### Computed change in volume per atom and distance to the site's neighbours of lead-doped crystals

The values of change in volume per atom and distance to the site's neighbours in the table come from r2SCAN+rVV10 calculations in the unnamed code on 7 lead-doped crystals.

| crystal | crystal structure | defect | change in volume (%) | mean distance to neighbours (Å) |
|---|---|---|---|---|
| Ga5InN6 | P3m1 | Pb-doped, cell of 36 atoms | 3.18 | 2.27 |
| In3AgP2Te2 | P-4m2 | Pb-doped, cell of 32 atoms | 1.29 | 2.85 |
| Cu2ZnSnS4 | I-42m | Pb-doped, cell of 32 atoms | 3.91 | 2.75 |
| GaSb | zinc blende | Pb-doped, cell of 54 atoms | 1.87 | 2.88 |
| GaInSbAs | Pmm2 | Pb-doped, cell of 32 atoms | 2.42 | 2.86 |
| BaCu2O2 | I4_1/amd | Pb-doped, cell of 30 atoms | 3.68 | 2.43 |
| Nb3Sn | Pm-3n | Pb-doped, cell of 32 atoms | 0.33 | 2.99 |

The table places Pb-doped Nb3Sn at the top in distance to the site's neighbours, with 2.99 Å, and Pb-doped Ga5InN6 at the bottom, with 2.27 Å. Crystals with a larger change in volume per atom mostly have a smaller distance to the site's neighbours. Pb-doped Cu2ZnSnS4 and Pb-doped Ga5InN6 run against this tendency: Pb-doped Cu2ZnSnS4 has the larger change in volume per atom of the two (3.91 % against 3.18 %), yet its distance to the site's neighbours, 2.75 Å, is larger than that of Pb-doped Ga5InN6, 2.27 Å.